# Calculated minimum direct gap and volume per atom of crystals of four elements

Calculations with r2SCAN in VASP gave the minimum direct gap and volume per atom of 15 crystals of four elements, which are collected in the table below.

```
crystal      structure  minimum direct gap (eV)  volume per atom (Å³)
Al2SnPbO6        I-42m                    1.744                 10.55
BaTiAl2O6          R32                    1.898                 10.75
ZrTi2Pb3O9          Pm                    2.624                 13.45
Ba3SrBi2O9       P-3m1                    0.746                 16.69
Al2GaP2N          P3m1                    0.552                 17.22
AlGa2BP4            Cm                    1.380                 17.96
Si3Ge3SnC           Cm                    0.420                 19.40
Al3Ga2As4P        Imm2                    1.673                 22.31
Na2LiScCl6       Fm-3m                    4.246                 24.10
GeSnTeS            R3m                    0.607                 26.96
AlInTl2Se4       I-42m                    1.047                 27.79
ZnIn4CdSe8          C2                    1.434                 28.41
K5PS4Cl2          Amm2                    3.249                 30.69
CdAg2SiTe4         I-4                    0.990                 31.58
Cs2Pb2Br5Cl       Fmm2                    2.223                 39.44
```

No crystal in the table exceeded Cs2Pb2Br5Cl in volume per atom (39.44 Å³), and none fell below Al2SnPbO6 (10.55 Å³). No clear relation between the minimum direct gap and the volume per atom was apparent in this table. A mean volume per atom of 12.86 Å³ was found for the 4 crystals that contain oxygen, against 25.99 Å³ for the rest.